### Defect formation energy, maximum shift of a host atom and outward shift of the neighbours of point defects in crystals that contain copper

This table reports calculated defect formation energy, maximum shift of a host atom and outward shift of the neighbours for 9 point defects in crystals that contain copper. The calculations were made with LDA in CP2K.

| crystal | crystal structure | defect | defect formation energy (eV) | max. shift of a host atom (Å) | mean outward shift of neighbours (Å) |
|---|---|---|---|---|---|
| CuBiSCl2 | Cmcm | Bi-on-S antisite, cell of 30 atoms | 2.13 | 0.79 | 0.3 |
| CuAsS | Pnma | As vacancy, cell of 23 atoms | 1.54 | 0.43 | -0.1 |
| CuP2 | P2_1/c | Cu-on-P antisite (5-fold site), cell of 24 atoms | 1.92 | 0.35 | 0.1 |
| AlInCu2O4 | P-3m1 | Al-on-In antisite, cell of 32 atoms | -4.57 | 0.20 | -0.2 |
| Cu2ZnSnS4 | I-4 | Sn vacancy, cell of 31 atoms | 3.15 | 0.17 | -0.1 |
| In2Cu2SeS3 | C2 | Se-on-S antisite (site 1 of 2), cell of 32 atoms | 0.47 | 0.16 | 0.1 |
| GaCuSe2 | I-42d | Ga-on-Cu antisite, cell of 32 atoms | 1.59 | 0.12 | 0.1 |
| Cu3Sn | P6_3/mmc | Cu vacancy, cell of 23 atoms | 0.44 | 0.11 | 0.0 |
| CaCuP | P6_3/mmc | Cu-on-P antisite, cell of 24 atoms | 3.25 | 0.10 | 0.1 |

Among these crystals, the maximum shift of a host atom reaches its maximum of 0.79 Å for the Bi-on-S antisite in CuBiSCl2 and its minimum of 0.10 Å for the Cu-on-P antisite in CaCuP. Across this set, the defect formation energy gives no reliable indication of the maximum shift of a host atom. The mean maximum shift of a host atom is 0.39 Å for the 4 crystals that contain sulfur and 0.18 Å for the others.